# Computed longitudinal speed of sound and density of crystals of space group Pm

PET-OMat-S calculations with UPET were performed for 11 crystals of space group Pm, and the resulting longitudinal speed of sound and density are given in the table.

```
crystal        longitudinal speed of sound (km/s)  density (g/cm³)
Fe3Ni5PdPt3                                 4.567           12.434
Pd2Pt2Si3Ge                                 4.712           10.101
CoNi3Pt4Si8                                 5.298            9.413
Ni3Cu3Sn2                                   4.606            9.259
ZrNbNi2                                     5.256            7.968
CoRu3Si3Ge                                  6.351            7.947
CoNi3Si3Ge                                  6.197            6.560
CsBaSb4                                     2.496            5.058
Ga4Sb2AsP                                   4.372            4.988
ScAlGa4In2As8                               4.322            4.730
Al2AsP                                      6.610            2.995
```

Among the crystals listed, Fe3Ni5PdPt3 exhibits the highest density, at 12.434 g/cm³, while Al2AsP exhibits the lowest, at 2.995 g/cm³. The longitudinal speed of sound and the density of the listed crystals do not appear to be correlated in any clear way. The mean density is 10.649 g/cm³ for the 3 members that contain platinum and 6.188 g/cm³ for the remainder of the set.